Here are 14 crystals of space group I-4, with their minimum optical phonon frequency and elastic constant C13 as calculated with PET-MAD-S 1.6 using UPET. Unlike the other columns, the mean atomic mass needs no calculation, since the formula alone fixes it.

```
crystal	mean atomic mass (u)	min. optical phonon at Γ (cm⁻¹)	C13 (GPa)
Sc2TaVO8	37	90.29	86.8
NbZn2BAs4	67	73.26	65.7
TaZn2BAs4	78	71.64	65.5
MgGeSn2N4	49	66.97	105.9
Hf2ZnGeP4	77	65.74	55.9
ZnCdSi2As4	67	64.59	49.4
ZnGeSn2P4	62	50.00	41.2
MgTiCu2Te4	89	49.79	45.6
MgCu2PbTe4	109	47.79	37.2
MgAg2GeS4	55	34.23	48.2
GaAg2BS4	53	32.43	61.6
MgAg2GeTe4	103	28.09	36.5
MgAg2GeSe4	79	22.69	41.5
SiSnPb2As4	108	22.60	33.8
```

MgGeSn2N4 tops the list for elastic constant C13 with 105.9 GPa, while SiSnPb2As4 comes last with 33.8 GPa. Where the elastic constant C13 is higher, the minimum optical phonon frequency is mostly higher too. GaAg2BS4 and ZnGeSn2P4 go against this tendency. GaAg2BS4 has the higher elastic constant C13 (61.6 GPa against 41.2 GPa), yet its minimum optical phonon frequency is lower than that of ZnGeSn2P4: 32.43 cm⁻¹ compared with 50.00 cm⁻¹. A further case is MgGeSn2N4 set beside NbZn2BAs4. Here the higher elastic constant C13 belongs to MgGeSn2N4, 105.9 GPa against 65.7 GPa, yet MgGeSn2N4 comes out with a minimum optical phonon frequency of 66.97 cm⁻¹, which is lower than the 73.26 cm⁻¹ of NbZn2BAs4. On average, the elastic constant C13 comes to 39.8 GPa for the 3 crystals that contain tellurium, and to 59.6 GPa for the rest. Consider MgAg2GeS4 48.2 GPa, MgAg2GeSe4 41.5 GPa, MgAg2GeTe4 36.5 GPa. Each step replaces one element by the one below it in the periodic table, and each step lowers the elastic constant C13. Although ZnGeSn2P4 and MgAg2GeSe4 share nearly the same elastic constant C13 (41.2 GPa and 41.5 GPa), they differ clearly in minimum optical phonon frequency, with 50.00 cm⁻¹ and 22.69 cm⁻¹.